Calculated outward shift of the neighbours and maximum shift of a host atom of phosphorus vacancies in crystals that contain phosphorus

The table below lists the outward shift of the neighbours and maximum shift of a host atom of 12 phosphorus vacancies in crystals that contain phosphorus, which we calculate with MACE-MPA-0 in MACE 0.3.16.

```
crystal     crystal structure                                                                  defect  mean outward shift of neighbours (Å)  max. shift of a host atom (Å)
TaNb3P4                    Cm                               P vacancy (site 1 of 4), cell of 23 atoms                                   0.0                            0.0
ZrFe4P2              P4_2/mnm                                             P vacancy, cell of 27 atoms                                  -0.1                            0.1
ScRuP                   P-62m                     P vacancy (next to 3 Ru and 6 Sc), cell of 26 atoms                                   0.0                            0.1
Sr3P4                    Fdd2                               P vacancy (8-fold site), cell of 27 atoms                                   0.0                            0.1
LiNi2P2                I4/mmm                                             P vacancy, cell of 24 atoms                                   0.0                            0.2
BP                zinc blende                                             P vacancy, cell of 53 atoms                                   0.3                            0.3
Al2Ga3InP6               P3m1                               P vacancy (site 4 of 6), cell of 35 atoms                                  -0.3                            0.3
Al2PN                     R3m  P vacancy, +0.75% biaxial strain in the (0001) plane, cell of 27 atoms                                  -0.2                            0.4
In2AsP                    R3m                               P vacancy (site 2 of 2), cell of 31 atoms                                  -0.3                            0.5
FePS3                       –                                      P vacancy, sheet, cell of 29 atoms                                  -0.4                            1.0
Ga5Sb2AsP2                 Cm                               P vacancy (site 1 of 2), cell of 29 atoms                                  -0.5                            1.5
Al2In3SbP4                 Cm                               P vacancy (site 3 of 4), cell of 29 atoms                                  -0.3                            1.6
```

The maximum shift of a host atom is largest for the P vacancy in Al2In3SbP4, at 1.6 Å, and smallest for the P vacancy in TaNb3P4, at 0.0 Å. The table shows a general tendency for the outward shift of the neighbours to decrease as the maximum shift of a host atom increases, although not in every case. An exception is the P vacancy in BP: its maximum shift of a host atom of 0.3 Å is larger than that of the P vacancy in ZrFe4P2 (0.1 Å), while its outward shift of the neighbours of 0.3 Å is larger than that of the P vacancy in ZrFe4P2 (-0.1 Å). Another exception appears with the P vacancy in Al2In3SbP4 and the P vacancy in FePS3. The maximum shift of a host atom of the P vacancy in Al2In3SbP4 is larger, 1.6 Å compared with 1.0 Å for the P vacancy in FePS3, but its outward shift of the neighbours (-0.3 Å) is larger than that of the P vacancy in FePS3 (-0.4 Å).